The values below are calculated, not measured. They give the electron affinity and minimum direct gap of 7 sheets that contain chlorine, from r2SCAN+rVV10 runs in VASP. The structures used here come from an earlier relaxation with PBE+D3(BJ).

```
crystal                     form  electron affinity (eV)  minimum direct gap (eV)
LiBiCl4                 2 layers                   4.495                    3.496
CdCl2    turned 180°, Cl over Cl                   3.932                    4.429
MgCdCl4                 2 layers                   3.516                    4.762
CuCl                    4 layers                   3.434                    2.528
ZnCl2                   4 layers                   3.210                    4.974
AlCl3                   3 layers                   2.239                    5.986
MgCl2               single layer                   1.641                    6.980
```

The table shows a trend. When the minimum direct gap is larger, the electron affinity is mostly smaller. Among the departures from this tendency is CdCl2. Its minimum direct gap of 4.429 eV exceeds the 2.528 eV of CuCl, whereas its electron affinity (3.932 eV) is larger than the 3.434 eV found for CuCl. The minimum direct gap ranges from 2.528 eV for CuCl to 6.980 eV for MgCl2.